Table of distance to the site's neighbours, change in volume per atom and substitution energy: point defects in crystals that contain potassium

The table below lists the distance to the site's neighbours, change in volume per atom and substitution energy of 19 point defects in crystals that contain potassium. I calculated all values with r2SCAN in VASP 6.6.1.

```
crystal    crystal structure                      defect  mean distance to neighbours (Å)  change in volume (%)  substitution energy (eV)
KIF4                  I4/mcm   S-doped, cell of 24 atoms                           1.7821                  -2.7                     0.955
KNiF3       cubic perovskite  Al-doped, cell of 30 atoms                           1.8162                   0.6                    -3.693
KCu4S3                P4/mmm   C-doped, cell of 32 atoms                           1.8982                  -0.8                     4.231
K2CdSe2O6               R-3m  Bi-doped, cell of 44 atoms                           2.0028                   2.5                     2.224
KS                     P-62m  Se-doped, cell of 36 atoms                           2.2776                   0.8                     0.054
KHgAs               P6_3/mmc  Al-doped, cell of 24 atoms                           2.4619                  -0.4                     0.144
K2NaGaAs2               C2/c  Ti-doped, cell of 24 atoms                           2.5618                   0.6                    -0.503
KH                 rock salt  Na-doped, cell of 32 atoms                           2.6537                  -2.4                     0.261
K3NaCr2O8              P-3m1  Rb-doped, cell of 28 atoms                           2.6933                   1.5                     0.092
KGa3                    F222  Hg-doped, cell of 24 atoms                           2.7898                   1.3                     0.321
KLaSiS4               P2_1/m   Y-doped, cell of 28 atoms                           2.8093                  -1.0                     0.465
KCdSb                 P4/nmm  Ge-doped, cell of 24 atoms                           2.8117                  -1.8                     1.243
KNbO3                   Amm2  Ba-doped, cell of 30 atoms                           2.8200                  -0.5                    -2.150
KTiPBr2                P-6m2  Sn-doped, cell of 35 atoms                           2.8401                   2.5                     0.689
K2ZrO3                  Pnma  Rb-doped, cell of 24 atoms                           2.9289                   1.4                     0.103
K2PdCl4               P4/mmm  Na-doped, cell of 28 atoms                           3.0887                  -2.3                     0.630
K3BaSe2Cl             P4/mmm  Te-doped, cell of 28 atoms                           3.3462                   2.5                     3.040
K2AuBr4               P4/mmm  Rb-doped, cell of 28 atoms                           3.4843                   1.3                    -0.048
K4CdAs2                 R-3m  Ca-doped, cell of 28 atoms                           3.6473                  -2.8                    -0.039
```

I looked for a connection between the substitution energy and the distance to the site's neighbours but see none that is clear. The substitution energy is highest for C-doped KCu4S3, with 4.231 eV, and lowest for Al-doped KNiF3, with -3.693 eV. Each defect is neutral, and any atom added or removed is exchanged with its pure element.